This table contains calculated values of shear modulus, bulk modulus and longitudinal speed of sound for 11 crystals that contain potassium. All calculations were done in MACE using MACE-MPA-0.

| crystal | shear modulus (GPa) | bulk modulus (GPa) | longitudinal speed of sound (km/s) |
|---|---|---|---|
| Rb3KSn2I12 (P1) | 2.3 | 8.4 | 1.67 |
| CsKTl2O2 (P-1) | 9.2 | 18.1 | 2.20 |
| K2FeCoSe4 (C2) | 7.2 | 18.7 | 2.68 |
| KBi2 (cubic Laves) | 8.3 | 25.8 | 2.31 |
| KSb2 (cubic Laves) | 12.2 | 35.4 | 3.27 |
| K2NbBiO6 (R3) | 27.2 | 58.3 | 4.50 |
| KScZr2O6 (Pmm2) | 25.5 | 98.6 | 5.71 |
| KScHf2O6 (Amm2) | 64.1 | 133.2 | 5.87 |
| KScNb2O6 (Amm2) | 54.8 | 137.2 | 6.83 |
| KSrZrNbO6 (P4/nmm) | 78.8 | 153.4 | 7.35 |
| K2NbRuO6 (Fm-3m) | 82.1 | 156.8 | 7.46 |

- Crystals with a higher longitudinal speed of sound mostly also have a higher bulk modulus.
- This does not hold for K2FeCoSe4 and KBi2: K2FeCoSe4 has the higher longitudinal speed of sound of the two, 2.68 km/s compared with 2.31 km/s, while its bulk modulus of 18.7 GPa is lower than the 25.8 GPa of KBi2.
- K2NbRuO6 has the highest bulk modulus (156.8 GPa) and Rb3KSn2I12 the lowest (8.4 GPa).
- Averaged over the 7 crystals that contain oxygen, the bulk modulus is 107.9 GPa, compared with 22.1 GPa for the remaining crystals.